Each row is one of 10 point defects in crystals that contain molybdenum, with its calculated outward shift of the neighbours and maximum shift of a host atom. The method was PET-MAD-S 1.6, and the program was UPET.

```
crystal     crystal structure                                                                                        defect  mean outward shift of neighbours (Å)  max. shift of a host atom (Å)
IrMoO5                   Amm2  O vacancy (next to 1 Ir and 1 Mo), +1.2% biaxial strain in the (001) plane, cell of 27 atoms                                 0.134                            0.6
W3Mo5N8                    Pm                                                    Mo vacancy (site 4 of 5), cell of 31 atoms                                 0.054                            0.2
MoSiGe                   I4mm                                                           Mo-on-Si antisite, cell of 27 atoms                                 0.026                            0.0
Zr3Hf2MoN6               Amm2                                             Zr-on-Hf antisite (site 2 of 2), cell of 24 atoms                                 0.017                            0.0
NiMoP2               P6_3/mmc                                                            P-on-Mo antisite, cell of 32 atoms                                 0.013                            0.1
NbWMoSi6                 Fmm2                               Si vacancy (next to 1 Mo, 3 Nb, 5 Si and 1 W), cell of 26 atoms                                 0.004                            0.1
ScTaMo4                 F-43m                                                           Mo-on-Ta antisite, cell of 24 atoms                                −0.009                            0.0
W3MoSi8                  C2/m                                                     W vacancy (site 1 of 2), cell of 35 atoms                                −0.032                            0.1
WMoSi4                 P2_1/m                                                                   W vacancy, cell of 23 atoms                                −0.033                            0.1
Ti3MoSi4                 Pmmm           Ti vacancy (site 1 of 3), −1.5% biaxial strain in the (010) plane, cell of 31 atoms                                −0.043                            0.2
```

No clear link between outward shift of the neighbours and maximum shift of a host atom appears here. The mean outward shift of the neighbours is −0.016 Å for the 5 crystals that contain silicon, and 0.042 Å for the rest. At the top for outward shift of the neighbours stands the O vacancy in IrMoO5, with 0.134 Å. At the bottom stands the Ti vacancy in Ti3MoSi4, with −0.043 Å.